## Computed density and volume per atom for a set of crystals that contain titanium

The following table contains calculated values of density and volume per atom for 11 crystals that contain titanium. The calculations were carried out in GPAW 26.7.0 with r2SCAN. Unlike the other values, the mean atomic mass is not a calculated result. It is taken from the formula.

```
crystal,mean atomic mass (u),density (g/cm³),volume per atom (Å³)
Li3Ti (Cu3Au type),17.17,1.579,18.06
Zr2Hf3Ti2Si5 (C2),79.51,7.471,17.67
TiTaSi4 (C2/m),56.86,6.471,14.59
La2HfTiO7 (Imma),56.02,6.847,13.58
TiSnPb2O6 (R3m),67.70,8.610,13.06
SrCaZrTiO6 (F-43m),36.28,4.697,12.83
HfTiSi4C6 (P3m1),34.23,4.846,11.73
TiGeO3 (cubic perovskite),33.70,4.872,11.49
TiTaO4 (P-42_1m),48.80,7.150,11.33
TiZnO3 (cubic perovskite),32.25,4.843,11.06
Ti2CN (Cmmm),30.44,5.142,9.83
```

As a rule, crystals with a higher mean atomic mass are seen to have a higher density as well, although there are exceptions. An exception to this tendency is formed by SrCaZrTiO6 and Ti2CN. The mean atomic mass of SrCaZrTiO6 is higher (36.28 u against 30.44 u), yet its density (4.697 g/cm³) is lower than that of Ti2CN (5.142 g/cm³).

The lower density of SrCaZrTiO6 may seem surprising, since its atoms are heavier than those of Ti2CN. The reason is that each atom occupies more space, 12.83 Å³ against 9.83 Å³. A second case of this kind is given by TiTaSi4 and TiTaO4. The mean atomic mass is 56.86 u for TiTaSi4 and 48.80 u for TiTaO4, so it is higher for TiTaSi4. The density, however, is 6.471 g/cm³ for TiTaSi4 and 7.150 g/cm³ for TiTaO4, which means that it is lower for TiTaSi4. In TiTaSi4 the atoms are heavier than in TiTaO4, yet the density is lower. This is because the volume per atom of TiTaSi4, 14.59 Å³, is greater than that of TiTaO4, 11.33 Å³. The lowest density in this set, 1.579 g/cm³, belongs to Li3Ti, and the highest density, 8.610 g/cm³, belongs to TiSnPb2O6.

These results do not indicate whether each crystal can be made. Some of the crystals have so far been described only on paper.